The table below lists the volume per atom and density of 11 crystals with the antifluorite structure, calculated at the PET-MAD-S 1.6+D3(BJ) level with UPET. The mean atomic mass requires no calculation, as it is fixed by the chemical formula.

| crystal | volume per atom (Å³) | density (g/cm³) | mean atomic mass (u) |
|---|---|---|---|
| Mg2Sn | 25.12 | 3.69 | 55.77 |
| Rb2Se | 42.14 | 3.28 | 83.30 |
| Mg2Ge | 21.09 | 3.18 | 40.41 |
| Rb2S | 37.96 | 2.96 | 67.67 |
| Na2O | 13.41 | 2.56 | 20.66 |
| Mg2C | 13.14 | 2.55 | 20.21 |
| K2Se | 36.49 | 2.38 | 52.39 |
| Li2O | 7.73 | 2.14 | 9.96 |
| Mg2Si | 20.76 | 2.05 | 25.56 |
| Na2S | 22.32 | 1.94 | 26.01 |
| Li2S | 14.85 | 1.71 | 15.31 |

- The highest density in the table is found for Mg2Sn, at 3.69 g/cm³, and the lowest for Li2S, at 1.71 g/cm³.
- Across the table, the density generally follows the mean atomic mass: where the mean atomic mass is higher, the density is usually higher too.
- This trend does not hold for every pair, however. Of Na2S and Mg2C, Na2S has the higher mean atomic mass (26.01 u against 20.21 u), yet its density (1.94 g/cm³) is lower than that of Mg2C (2.55 g/cm³).
- That Na2S is less dense than Mg2C even though its atoms are heavier is explained by the space they occupy, namely 22.32 Å³ per atom against 13.14 Å³ for Mg2C.
- An additional exception appears for K2Se and Na2O, where the higher mean atomic mass belongs to K2Se (52.39 u, as opposed to 20.66 u) even though the density of K2Se is lower (2.38 g/cm³ compared with 2.56 g/cm³).
- The volume per atom accounts for the order of the densities. With 36.49 Å³ against 13.41 Å³, the atoms of K2Se occupy more space than those of Na2O, which makes K2Se the less dense crystal despite its heavier atoms.
- In the series Mg2C 2.55 g/cm³, Mg2Si 2.05 g/cm³, Mg2Ge 3.18 g/cm³, Mg2Sn 3.69 g/cm³, in which a single element is replaced by the next one down its group, the density does not change monotonically.